### Survey of band gap and mean nearest-neighbour distance in crystals that contain cadmium

Using VASP 6.6.1 with r2SCAN, we computed the band gap and mean nearest-neighbour distance for a set of 10 crystals that contain cadmium, listed in the table that follows. The mean atomic mass listed for each crystal is fixed by its formula and is not an outcome of the calculations.

| crystal | structure | band gap (eV) | mean atomic mass (u) | mean nearest-neighbour distance (Å) |
|---|---|---|---|---|
| RbCdI3 | P6_3mc | 2.343 | 115.72 | 3.229 |
| CdPb5Te6 | C2/m | 0.575 | 159.50 | 3.161 |
| CdAg | CsCl type | 0.000 | 110.14 | 2.898 |
| Al5Cd3 | P2/m | 0.000 | 59.02 | 2.847 |
| Cd7Te3Se3S | Cm | 0.000 | 102.76 | 2.772 |
| CdCu2I4 | I-42m | 1.693 | 106.73 | 2.649 |
| Zn3Cd3Te5S | P3m1 | 0.896 | 100.29 | 2.645 |
| CdAg2SnS4 | Ama2 | 0.400 | 71.89 | 2.456 |
| CdSiAsP | I2_12_12_1 | 1.501 | 61.60 | 2.367 |
| CdCoO2 | P4/mmm | 0.000 | 50.84 | 2.232 |

As a rule, though not without exceptions, a crystal with a higher mean atomic mass in this table also has a larger mean nearest-neighbour distance. Compare Zn3Cd3Te5S with Al5Cd3: the mean atomic mass is higher for Zn3Cd3Te5S (100.29 u against 59.02 u), while the mean nearest-neighbour distance is smaller (2.645 Å against 2.847 Å). RbCdI3 stands out with the largest mean nearest-neighbour distance in the table (3.229 Å), and CdCoO2 has the smallest mean nearest-neighbour distance (2.232 Å).